For 11 crystals with the spinel structure, the lattice parameter a, bulk modulus and elastic constant C44 were calculated with SevenNet-0 in SevenNet. The values are collected in the following table.

```
crystal    a (Å)  bulk modulus (GPa)  C44 (GPa)
LiMn2Se4  10.639                  32      13.35
MgAl2S4   10.226                  78      47.77
ZnAl2S4   10.092                  84      53.02
Al2CdS4   10.376                  84      43.20
Cr2NiS4    9.682                  85      33.86
Ni2CuS4    9.543                 110      39.05
In2FeO4    9.099                 127      51.95
MgIn2O4    9.065                 127      59.51
ZnIn2O4    9.054                 135      57.10
Sc2ZnO4    8.826                 144      72.96
ZnAl2O4    8.178                 186     122.47
```

Crystals with a larger lattice parameter a tend to have a lower bulk modulus. The trend does not hold for Al2CdS4 and MgAl2S4. Although the lattice parameter a of Al2CdS4 is larger, at 10.376 Å compared with 10.226 Å, its bulk modulus is higher: 84 GPa against 78 GPa. Among these crystals, ZnAl2O4 has the highest bulk modulus, at 186 GPa, and LiMn2Se4 the lowest, at 32 GPa.